# Crystals of two elements, minimum optical phonon frequency, maximum zone-centre phonon frequency without LO shift and mean nearest-neighbour distance

For 14 crystals of two elements, we calculated the minimum optical phonon frequency, maximum zone-centre phonon frequency without LO shift and mean nearest-neighbour distance with PBE+D4, using CP2K 2026.2. The results are collected in the following table.

| crystal | structure | min. optical phonon at Γ (cm⁻¹) | max. phonon at Γ, no LO shift (cm⁻¹) | mean nearest-neighbour distance (Å) |
|---|---|---|---|---|
| CaAl2 | cubic Laves | 180.68 | 354.2 | 2.9694 |
| SiO2 | P3_221 | 130.88 | 1103.9 | 1.6249 |
| CdCl2 | R-3m | 125.82 | 221.1 | 2.6733 |
| CuS | P4_2/mmc | 117.92 | 353.2 | 2.2867 |
| GaSe | P-6m2 | 90.03 | 334.9 | 2.4570 |
| SbO2 | C2/c | 81.25 | 695.0 | 2.0511 |
| K3Sb | Fm-3m | 60.71 | 114.2 | 3.6805 |
| Te5Se | C2 | 48.00 | 146.9 | 2.8420 |
| InS | R3m | 47.05 | 290.8 | 2.5410 |
| CdS | wurtzite | 37.15 | 295.1 | 2.5390 |
| InTe | R3m | 31.43 | 204.8 | 2.8267 |
| InTe | P-6m2 | 10.10 | 204.5 | 2.8306 |
| InSe | P6_3/mmc | 10.04 | 226.4 | 2.6688 |
| GaTe | P-6m2 | -50.75 | 327.7 | 2.5580 |

The mean nearest-neighbour distance is largest for K3Sb (3.6805 Å) and smallest for SiO2 (1.6249 Å). In most cases, the crystal with the higher maximum zone-centre phonon frequency without LO shift has the smaller mean nearest-neighbour distance. An exception: CaAl2 has a maximum zone-centre phonon frequency without LO shift of 354.2 cm⁻¹ and InS one of 290.8 cm⁻¹, so the maximum zone-centre phonon frequency without LO shift of CaAl2 is higher. Even so, the mean nearest-neighbour distance of CaAl2 (2.9694 Å) is larger than that of InS (2.5410 Å). The table follows the usual convention of printing imaginary phonon frequencies as negative numbers. Any such value means that this form of the structure is not stable.